Computed phonon-limited resistivity at 300 K, mean nearest-neighbour distance and Drude plasma energy of crystals that contain magnesium

Calculated phonon-limited resistivity at 300 K, mean nearest-neighbour distance and Drude plasma energy of 8 crystals that contain magnesium are collected in the table. All values were obtained with r2SCAN in the unnamed plane-wave code.

```
crystal,resistivity from phonons at 300 K (μΩ cm),mean nearest-neighbour distance (Å),Drude plasma energy (eV)
Mg2Zn (antifluorite),6,2.7774,7.479
MgNiSb (half-Heusler),9,2.6124,5.891
YMg3 (Fm-3m),14,3.1669,4.697
MgScCu2 (Heusler),14,2.7485,5.763
SrMg3 (Fm-3m),23,3.3272,4.448
Y3MgO (Pm-3m),29,2.6176,2.988
Sr3MgO (Pm-3m),43,2.8730,3.112
Ba3MgO (Pm-3m),63,3.0286,3.165
```

The Drude plasma energy spans from 2.988 eV for Y3MgO to 7.479 eV for Mg2Zn. Where the phonon-limited resistivity at 300 K is higher, the Drude plasma energy is usually lower. The trend does not hold for Ba3MgO and Y3MgO. Although the phonon-limited resistivity at 300 K of Ba3MgO is higher (63 μΩ cm compared with 29 μΩ cm), its Drude plasma energy is higher, at 3.165 eV against 2.988 eV. Separating the 3 crystals that contain oxygen from the rest gives a mean Drude plasma energy of 3.088 eV for this group and 5.656 eV for the remainder.